### Computed c-axis Drude plasma energy, density, density of states near the Fermi level and lattice parameter a: crystals of space group P6/mmm

We calculated the c-axis Drude plasma energy, density, density of states near the Fermi level and lattice parameter a for 16 crystals of space group P6/mmm and collected the results in the table below. The method was r2SCAN, and the program was VASP 6.6.1.

| crystal | c-axis Drude plasma energy (eV) | density (g/cm³) | DOS within 0.2 eV of the Fermi level (states/eV per atom) | a (Å) |
|---|---|---|---|---|
| MgB2 | 6.91 | 2.673 | 0.22 | 3.07 |
| AlB2 | 10.48 | 3.191 | 0.12 | 2.99 |
| SrSi2 | 3.31 | 3.507 | 0.55 | 4.09 |
| SrGa2 | 2.72 | 4.901 | 0.40 | 4.32 |
| YB2 | 4.81 | 5.036 | 0.29 | 3.30 |
| ZrP2 | 6.30 | 5.181 | 0.54 | 4.08 |
| NbP2 | 8.94 | 5.812 | 0.64 | 4.14 |
| LaGa2 | 3.34 | 6.448 | 0.46 | 4.29 |
| NbB2 | 8.89 | 6.784 | 0.34 | 3.11 |
| LaCu2 | 4.40 | 7.139 | 0.60 | 4.31 |
| MoB2 | 9.05 | 7.441 | 0.47 | 3.02 |
| LaRu2 | 2.56 | 8.286 | 0.99 | 4.16 |
| LaPd2 | 3.43 | 8.610 | 0.55 | 4.52 |
| TaP2 | 9.75 | 9.197 | 0.59 | 4.16 |
| TaB2 | 9.60 | 12.265 | 0.33 | 3.09 |
| TaC2 | 9.83 | 12.341 | 0.43 | 3.25 |

The c-axis Drude plasma energy was highest for AlB2 at 10.48 eV and lowest for LaRu2 at 2.56 eV. Next we compared the lattice parameter a with the c-axis Drude plasma energy. Crystals with a larger lattice parameter a mostly had a lower c-axis Drude plasma energy, though not in every case.

The trend did not hold for every pair. TaP2 had the larger lattice parameter a (4.16 Å against 3.07 Å), yet its c-axis Drude plasma energy (9.75 eV) was higher than that of MgB2 (6.91 eV). The 4 crystals that contain lanthanum had a mean c-axis Drude plasma energy of 3.43 eV. For the other crystals the mean was 7.55 eV. A close look at NbP2 and LaRu2 was useful. Their lattice parameter a was almost equal, 4.14 Å and 4.16 Å, yet the c-axis Drude plasma energy was 8.94 eV for NbP2 and 2.56 eV for LaRu2.